### Calculated electron affinity and band gap of films that contain indium

For this entry we calculated the electron affinity and band gap of 6 films that contain indium, using r2SCAN+D4 as implemented in the unnamed plane-wave code. The crystal structures were relaxed beforehand with PBEsol, not with the method used for these values.

```
crystal          crystal structure    film  electron affinity (eV)  band gap (eV)
AlIn4Sb2P3(010)                R3m   4.3 Å                    3.56          1.864
GaIn2Sb2As(100)               Imm2   8.8 Å                    3.77          1.041
In2PN(110)                  Pmc2_1  10.0 Å                    4.48          0.944
In2AsP(11-20)                  R3m   6.3 Å                    4.52          0.735
GaInSb2(11-20)                 R3m   6.7 Å                    4.55          0.218
InF3(11-20)                   R-3c   5.4 Å                    5.87          4.263
```

The largest band gap belongs to InF3(11-20), with 4.263 eV, and the smallest band gap to GaInSb2(11-20), with 0.218 eV. In this table, the band gap and the electron affinity show no clear relation to each other.